The table lists the mean nearest-neighbour distance and density of 16 crystals that contain tin, which I calculated with PBEsol in VASP 6.6.1. I list the mean atomic mass for reference. It comes from the formula, not from the calculations.

```json
[
  {"crystal": "Si2SnCO8", "structure": "Pm", "mean atomic mass (u)": 26, "mean nearest-neighbour distance (Å)": 1.6183, "density (g/cm³)": 4.06},
  {"crystal": "Sr2Zr3SnO9", "structure": "P4/mmm", "mean atomic mass (u)": 47, "mean nearest-neighbour distance (Å)": 2.2330, "density (g/cm³)": 5.58},
  {"crystal": "Ni3Sn2S2", "structure": "R-3m", "mean atomic mass (u)": 68, "mean nearest-neighbour distance (Å)": 2.3151, "density (g/cm³)": 7.17},
  {"crystal": "AgSnN", "structure": "P6_3mc", "mean atomic mass (u)": 80, "mean nearest-neighbour distance (Å)": 2.3289, "density (g/cm³)": 8.37},
  {"crystal": "Si7GeSn2", "structure": "R3m", "mean atomic mass (u)": 51, "mean nearest-neighbour distance (Å)": 2.3963, "density (g/cm³)": 3.68},
  {"crystal": "Cd2SiSnAs4", "structure": "Ama2", "mean atomic mass (u)": 84, "mean nearest-neighbour distance (Å)": 2.4475, "density (g/cm³)": 5.37},
  {"crystal": "Ni2Pd4GeSn2", "structure": "Pm", "mean atomic mass (u)": 95, "mean nearest-neighbour distance (Å)": 2.4618, "density (g/cm³)": 10.30},
  {"crystal": "Ni2CuSn", "structure": "Pmm2", "mean atomic mass (u)": 75, "mean nearest-neighbour distance (Å)": 2.5693, "density (g/cm³)": 9.71},
  {"crystal": "Tl2NiSnTe4", "structure": "I-42m", "mean atomic mass (u)": 137, "mean nearest-neighbour distance (Å)": 2.7429, "density (g/cm³)": 8.02},
  {"crystal": "BaSrSn2Se6", "structure": "Imm2", "mean atomic mass (u)": 94, "mean nearest-neighbour distance (Å)": 2.7881, "density (g/cm³)": 5.46},
  {"crystal": "TiWSn4", "structure": "Fdd2", "mean atomic mass (u)": 118, "mean nearest-neighbour distance (Å)": 2.8098, "density (g/cm³)": 9.40},
  {"crystal": "GeSnSb4Te8", "structure": "Cm", "mean atomic mass (u)": 121, "mean nearest-neighbour distance (Å)": 2.8728, "density (g/cm³)": 6.27},
  {"crystal": "MgSnPbSe3", "structure": "P3m1", "mean atomic mass (u)": 98, "mean nearest-neighbour distance (Å)": 2.8817, "density (g/cm³)": 6.46},
  {"crystal": "CdSnPbTe2Se", "structure": "Cm", "mean atomic mass (u)": 129, "mean nearest-neighbour distance (Å)": 2.9417, "density (g/cm³)": 7.37},
  {"crystal": "Sn6Te2Se3S", "structure": "C2/m", "mean atomic mass (u)": 103, "mean nearest-neighbour distance (Å)": 2.9583, "density (g/cm³)": 6.23},
  {"crystal": "CsRbSnI5Cl", "structure": "Imm2", "mean atomic mass (u)": 112, "mean nearest-neighbour distance (Å)": 3.0254, "density (g/cm³)": 4.52}
]
```

- As a tendency, I see a larger mean nearest-neighbour distance in the crystals whose mean atomic mass is higher.
- This does not hold for Tl2NiSnTe4 and Sn6Te2Se3S. With 137 u against 103 u, Tl2NiSnTe4 has the higher mean atomic mass, yet its mean nearest-neighbour distance is smaller: 2.7429 Å against 2.9583 Å.
- Of all entries, CsRbSnI5Cl shows the largest mean nearest-neighbour distance, at 3.0254 Å, while the smallest mean nearest-neighbour distance belongs to Si2SnCO8, at 1.6183 Å.